I ran PBEsol calculations in VASP for 11 crystals of three elements, and the table collects their density, formation energy and mean nearest-neighbour distance. Mean atomic masses are not from the calculations but from the formulas.

| crystal | structure | mean atomic mass (u) | density (g/cm³) | formation energy (eV/atom) | mean nearest-neighbour distance (Å) |
|---|---|---|---|---|---|
| SiGePb | P3m1 | 103 | 6.3 | 0.323 | 2.52 |
| Si4SnC | P2/c | 41 | 3.8 | 0.252 | 2.05 |
| Si14GePb | P-42m | 42 | 3.3 | 0.087 | 2.38 |
| FeCo6Pt | Cmcm | 76 | 11.2 | 0.003 | 2.46 |
| Al2NiCu | P3m1 | 44 | 5.6 | -0.103 | 2.46 |
| Al4Sb3P | Amm2 | 63 | 3.9 | -0.170 | 2.53 |
| Na2SnAs2 | Ibam | 63 | 3.7 | -0.287 | 2.73 |
| AlGaAu | R-3m | 98 | 8.9 | -0.352 | 2.59 |
| Ca2GaAg | Amm2 | 64 | 4.2 | -0.359 | 2.90 |
| LiAgS | P4/nmm | 49 | 5.3 | -0.609 | 2.44 |
| Zn5NiO6 | P3m1 | 40 | 5.7 | -1.315 | 1.96 |

Where the mean atomic mass is higher, the mean nearest-neighbour distance is usually larger too. SiGePb does not fit the trend. Compared with Na2SnAs2, its mean atomic mass is higher (103 u against 63 u), while its mean nearest-neighbour distance is smaller (2.52 Å against 2.73 Å). FeCo6Pt and Al4Sb3P likewise do not fit. Of the two, FeCo6Pt has the higher mean atomic mass, 76 u as opposed to 63 u, yet I get a mean nearest-neighbour distance of 2.46 Å for FeCo6Pt, which is smaller than the 2.53 Å of Al4Sb3P. Mean nearest-neighbour distance ranges from 1.96 Å for Zn5NiO6 up to 2.90 Å for Ca2GaAg.